# Calculated elastic constant C33, transverse speed of sound and elastic constant C12 for crystals of space group I4/mmm

The numbers below are calculated, not measured: elastic constant C33, transverse speed of sound and elastic constant C12 for 11 crystals of space group I4/mmm, obtained with MACE-MPA-0 in MACE.

\begin{tabular}{lrrr}
\hline
crystal & C33 (GPa) & transverse speed of sound (km/s) & C12 (GPa) \\
\hline
Rb5Sr2As3 & 26.77 & 1.7 & 14.7 \\
Ba3Zr2Te7 & 64.13 & 1.7 & 23.0 \\
CuPdSn & 139.09 & 1.8 & 89.9 \\
Sr4Bi2O & 76.67 & 2.1 & 20.8 \\
KMn2As2 & 52.57 & 2.2 & 23.1 \\
Fe2Pd & 183.21 & 2.4 & 51.6 \\
CsV2P2 & 121.68 & 2.4 & 31.9 \\
Zn2Ni5Cu & 190.06 & 2.7 & 65.3 \\
SrMnSi2 & 106.79 & 2.7 & 43.0 \\
Ni3Ru4 & 357.34 & 3.4 & 118.9 \\
Ta2MoSi6 & 512.47 & 4.1 & 157.5 \\
\hline
\end{tabular}

Looking down the columns, crystals with a higher transverse speed of sound usually also show a higher elastic constant C33. For KMn2As2 and CuPdSn, the transverse speed of sound is 2.2 km/s and 1.8 km/s, and the elastic constant C33 is 52.57 GPa and 139.09 GPa. Here the crystal with the higher transverse speed of sound has the lower elastic constant C33, against the tendency.